The table lists defect formation energy and maximum gap near the Fermi level for 20 point defects in crystals that contain selenium, calculated with PBEsol in VASP 6.6.1.

```
crystal,crystal structure,defect,defect formation energy (eV),max. gap near the Fermi level (eV)
Ga2SeS,–,"S-on-Se antisite, sheet, cell of 36 atoms",-0.26,2.1
ZnHgSeSO8,Pm,"H interstitial, cell of 25 atoms",-0.20,1.5
K2Se,I4/mmm,"Se vacancy, +1.5% biaxial strain in the (001) plane, cell of 23 atoms",0.52,1.4
Mg4TeSe3,P3m1,"Se vacancy (site 2 of 3), cell of 31 atoms",3.94,1.3
NaInSe2,R-3m,"Na-on-In antisite, cell of 28 atoms",1.42,1.3
Zn2SeS,P3m1,"Zn vacancy (site 1 of 6), cell of 35 atoms",3.01,1.3
Zn6SeS5,P3m1,"S vacancy (site 3 of 5), cell of 35 atoms",3.67,1.2
Zn2CdSeS2,I-4m2,"Cu interstitial, cell of 31 atoms",2.30,1.0
TaNbWSe4S2,–,"S vacancy (next to 2 Ta and 1 W), sheet, cell of 26 atoms",3.20,1.0
Zn6Te2SeS3,Pmm2,"Li interstitial, cell of 25 atoms",0.50,1.0
Na3SbSe4,I-43m,"Na vacancy, cell of 31 atoms",2.62,0.9
MgHgTeSe,R3m,"Mg-on-Te antisite, cell of 28 atoms",1.07,0.8
Zn5HgSe6,Pm,"Se vacancy (site 3 of 6), cell of 23 atoms",3.71,0.8
WMo2Se6,–,"Mo vacancy (site 1 of 2), sheet, cell of 26 atoms",5.93,0.7
Cd2SeS,P-4m2,"Se-on-S antisite, +1.5% biaxial strain in the (001) plane, cell of 32 atoms",0.10,0.6
Bi2SeO2,I4/mmm,"H interstitial, cell of 26 atoms",1.00,0.5
Zn2TeSe,P3m1,"Zn vacancy (next to 1 Se and 3 Te), +3% biaxial strain in the (0001) plane, cell of 35 atoms",2.50,0.4
Sb4Te5Se,–,"Sb vacancy (next to 2 Se and 4 Te), sheet, cell of 19 atoms",1.56,0.4
Cd2TeSe,P-4m2,"Se-on-Te antisite, cell of 32 atoms",-0.38,0.4
Sb2Se3,–,"Se-on-Sb antisite, sheet, cell of 35 atoms",1.07,0.3
```

The table gives no clear connection between maximum gap near the Fermi level and defect formation energy. The Mo vacancy in WMo2Se6 has the highest defect formation energy, 5.93 eV. The Se-on-Te antisite in Cd2TeSe has the lowest, −0.38 eV. The defects are treated as neutral, with energies for atom exchange against the pure elements.